Below are maximum shift of a host atom, outward shift of the neighbours and defect formation energy of 11 point defects in crystals that contain aluminium, all computed with PBEsol in GPAW.

| crystal | crystal structure | defect | max. shift of a host atom (Å) | mean outward shift of neighbours (Å) | defect formation energy (eV) |
|---|---|---|---|---|---|
| AlGa5As6 | P3m1 | Ga vacancy (site 1 of 5), cell of 47 atoms | 0.36 | −0.27 | 3.08 |
| Al6CuPt | P4/mmm | Cu vacancy, cell of 31 atoms | 0.12 | −0.03 | 0.50 |
| Sc2Ta2Al3 | P6/mmm | Ta-on-Sc antisite, cell of 28 atoms | 0.04 | −0.03 | 0.52 |
| Al3Ga2 | Immm | Al-on-Ga antisite, cell of 35 atoms | 0.02 | −0.01 | 0.03 |
| NbAlSiC | R3m | Al-on-Si antisite, cell of 28 atoms | 0.07 | −0.01 | 0.10 |
| AlGa2As3 | Cm | Ga-on-Al antisite (site 1 of 2), cell of 24 atoms | 0.01 | 0.01 | 0.25 |
| Al3Cu3Ir2 | P3m1 | Ir vacancy (next to 6 Al and 5 Cu), cell of 31 atoms | 0.31 | 0.03 | 1.68 |
| Al2SbAs | P-4m2 | Al-on-As antisite, cell of 32 atoms | 0.23 | 0.08 | 3.00 |
| Al4As3P | Pmm2 | Al-on-P antisite, −2.4% biaxial strain in the (001) plane, cell of 32 atoms | 0.33 | 0.11 | 4.21 |
| ZnAl4CdO8 | Cm | O vacancy (site 2 of 8), cell of 27 atoms | 0.53 | 0.26 | 5.84 |
| InAlN2 | P3m1 | Al vacancy (site 1 of 3), cell of 35 atoms | 0.48 | 0.42 | 8.01 |

By and large, the crystals with the larger maximum shift of a host atom are also those with the higher defect formation energy. Compare the Ga vacancy in AlGa5As6 with the Al-on-P antisite in Al4As3P. With 0.36 Å, the Ga vacancy in AlGa5As6 has the larger maximum shift of a host atom (against 0.33 Å), yet its defect formation energy of 3.08 eV is lower than the 4.21 eV of the Al-on-P antisite in Al4As3P. Maximum shift of a host atom ranges from 0.01 Å for the Ga-on-Al antisite in AlGa2As3 to 0.53 Å for the O vacancy in ZnAl4CdO8.

Each defect is neutral, and its energy refers to exchange of atoms with the pure elements.